For 20 point defects in crystals that contain indium we now have defect formation energy, maximum shift of a host atom and outward shift of the neighbours, calculated at the SevenNet-0 level in SevenNet. They are all in the table.

```
crystal	crystal structure	defect	defect formation energy (eV)	max. shift of a host atom (Å)	mean outward shift of neighbours (Å)
Al3Ga2InN6	Cm	N vacancy (site 2 of 6), cell of 35 atoms	4.57	0.32	0.022
AlGaIn2O6	P-6m2	O vacancy (next to 1 Al), cell of 29 atoms	4.50	0.25	0.252
In5As3P2	R3m	In vacancy (site 5 of 5), cell of 29 atoms	2.80	0.41	-0.238
YSc2InN4	P2/m	In vacancy, cell of 31 atoms	2.38	0.14	0.127
AlInAs2	P-4m2	As vacancy, cell of 31 atoms	2.28	0.55	-0.256
AlGaInAs3	Imm2	As vacancy (next to 2 Al and 2 In), cell of 29 atoms	2.24	0.57	-0.268
In2AsP	R3m	P vacancy, cell of 27 atoms	1.60	0.40	-0.382
In3SbAsP	Imm2	P vacancy, cell of 29 atoms	1.43	0.54	-0.376
AlGaInSb3	Cm	Al vacancy (site 1 of 2), cell of 23 atoms	1.33	0.32	-0.217
In2SbAs	P3m1	As vacancy, cell of 35 atoms	1.32	1.70	-0.448
AlGa2InO6	R3	In-on-Ga antisite (site 2 of 2), cell of 40 atoms	1.22	0.14	0.112
GaInSb2	R3m	In vacancy, cell of 27 atoms	1.19	0.41	-0.366
Ga2In2AsN3	Pm	N vacancy (site 3 of 3), cell of 31 atoms	0.78	0.41	-0.092
In2TeC	R3m	In-on-Te antisite, −1% biaxial strain in the (0001) plane, cell of 28 atoms	0.76	0.36	-0.222
Al3InAs3P	Pm	In-on-Al antisite (next to 4 As), cell of 32 atoms	0.72	0.14	0.141
Ca2In8Ag	P4/mmm	In vacancy (site 2 of 3), cell of 32 atoms	0.58	0.10	-0.023
Na3In2Ag	Fd-3m	Ag vacancy, cell of 23 atoms	0.54	0.08	-0.012
In2CdSe4	I-4	In-on-Cd antisite, cell of 35 atoms	-0.06	0.06	-0.038
Al3In	I4/mmm	In vacancy, cell of 35 atoms	-0.20	0.17	-0.166
ScInN2	R-3m	Sc-on-In antisite, cell of 32 atoms	-4.44	0.06	-0.034
```

The outward shift of the neighbours of the O vacancy in AlGaIn2O6 is largest in the table at 0.252 Å, while that of the As vacancy in In2SbAs is smallest at −0.448 Å. There is a general tendency for a larger outward shift of the neighbours to come with a smaller maximum shift of a host atom. Compare the O vacancy in AlGaIn2O6 with the In-on-Cd antisite in In2CdSe4: outward shift of the neighbours is 0.252 Å and −0.038 Å, maximum shift of a host atom is 0.25 Å and 0.06 Å. So the O vacancy in AlGaIn2O6 has the larger outward shift of the neighbours but the larger maximum shift of a host atom. If we group the 4 crystals that contain antimony on their own, their outward shift of the neighbours averages −0.352 Å. The others average −0.067 Å. For the record: neutral defects only, and the energies assume atoms are exchanged with the pure elements.